## Table of maximum atomic spin moment, work function and density of states near the Fermi level: films that contain tellurium

The table below lists the maximum atomic spin moment, work function and density of states near the Fermi level of 7 films that contain tellurium, calculated at the LDA level with CP2K. All structures were first relaxed at the PBE level.

| crystal | crystal structure | film | max. spin moment of an atom (μB) | work function (eV) | DOS within 0.2 eV of the Fermi level (states/eV per atom) |
|---|---|---|---|---|---|
| MnCrTe2(11-20) | P-3m1 | 8.4 Å | 4.389 | 4.43 | 0.58 |
| CrGeTe2(10-10) | P-3m1 | 7.2 Å | 4.072 | 4.54 | 0.32 |
| CrNiTe2(11-20) | – | 8 Å, Te at the surface | 3.527 | 4.74 | 0.78 |
| MnCr2Te6(001) | – | 8 Å, Cr at the surface | 3.526 | 5.12 | 0.57 |
| Fe2TeSe(11-20) | P-6m2 | 4.0 Å | 3.235 | 5.12 | 1.64 |
| MnTe2(001) | – | 8 Å, Mn at the surface | 3.764 | 5.17 | 0.42 |
| MnSn2Te6(001) | – | 8 Å, Sn at the surface | 3.489 | 5.30 | 0.51 |

MnSn2Te6(001) shows the largest work function in the table, at 5.30 eV, whilst MnCrTe2(11-20) shows the smallest, at 4.43 eV. A larger maximum atomic spin moment tends to go with a smaller work function, although not in every case. MnTe2(001) and MnCr2Te6(001) are an exception: the maximum atomic spin moment of MnTe2(001) is larger (3.764 μB against 3.526 μB), but its work function of 5.17 eV is larger than that of MnCr2Te6(001) (5.12 eV). The 4 crystals that contain chromium have a mean work function of 4.71 eV, against 5.20 eV for the remainder.